## Crystals of two elements: mean nearest-neighbour distance and density

The table gives mean nearest-neighbour distance and density for 14 crystals of two elements, calculated with SevenNet-0 in SevenNet. The mean atomic masses are fixed by the formulas and were not calculated.

```
crystal   structure  mean atomic mass (u)  mean nearest-neighbour distance (Å)  density (g/cm³)
Si4Ge           R3m                    37                                2.373             2.93
Si3Ge        P2_1/m                    39                                2.385             3.06
TiS         WC type                    40                                2.479             4.48
CuI        wurtzite                    95                                2.620             5.70
In3Ag      P6_3/mmc                   113                                2.892             6.86
FeNi           R-3m                    57                                2.508             8.44
PbO2       P4_2/mnm                    80                                2.203             8.96
Co3Pd          Imm2                    71                                2.512             9.62
NbRu        WC type                    97                                2.767             9.92
Ti2W3        I4/mmm                   129                                2.722            13.40
AgAu        WC type                   152                                2.938            14.01
TaPd           R-3m                   144                                2.864            14.28
W6C5           C2/m                   106                                2.112            15.74
CrPt3    Cu3Au type                   159                                2.772            17.57
```

Broadly, mean atomic mass rises with density. An exception is Co3Pd. Its density, 9.62 g/cm³, is higher than that of In3Ag, 6.86 g/cm³, but its mean atomic mass, 71 u, is lower than the 113 u of In3Ag. The lower density of In3Ag compared with Co3Pd, despite heavier atoms, comes from a larger volume per atom: 27.4 Å³ against 12.2 Å³. Of all entries, CrPt3 has the highest density (17.57 g/cm³) and Si4Ge the lowest (2.93 g/cm³).